Below are 13 films with (001) faces. For each one, the table gives mean nearest-neighbour distance, work function and surface energy. The values come from PBEsol calculations in VASP 6.6.1.

```
crystal         crystal structure    film  mean nearest-neighbour distance (Å)  work function (eV)  surface energy (J/m²)
SrIn2Pt(001)                 Cmcm  15.7 Å                               2.8367                 4.0                    1.0
NaTl(001)                   Fd-3m   7.5 Å                               3.2642                 3.1                    0.4
Ta3Si5Ge(001)                  C2   6.6 Å                               2.6082                 4.3                    2.6
Ru2Si(001)                   Pnma  11.1 Å                               2.4168                 4.7                    2.7
TiSi(001)                    Pnma   9.9 Å                               2.4492                 4.1                    2.7
NiCu(001)                    C2/m   3.8 Å                               2.4205                 5.2                    2.1
Co3Cu2(001)                  C2/m   7.9 Å                               2.3826                 4.5                    2.4
ScN(001)                rock salt  11.2 Å                               2.1883                 3.6                    1.3
Pb(001)                       fcc  14.8 Å                               3.3849                 3.9                    0.4
Co2Ni3(001)                  Immm  18.4 Å                               2.4008                 4.5                    3.0
W3Mo2Si10(001)               Fmmm  11.3 Å                               2.5392                 4.3                    2.4
LiGe(001)                I4_1/amd  11.4 Å                               2.6857                 3.4                    0.5
Li9Al4(001)                   P-1   5.1 Å                               2.6764                 2.9                    0.6
```

Group the crystals. 4 of them contain silicon, with a mean surface energy of 2.6 J/m². The others give a mean of 1.3 J/m². Crystals with a higher surface energy mostly have a larger work function as well. Compare TiSi(001) with NiCu(001). TiSi(001) has the higher surface energy: 2.7 J/m² against 2.1 J/m². Its work function is smaller, though: 4.1 eV against 5.2 eV.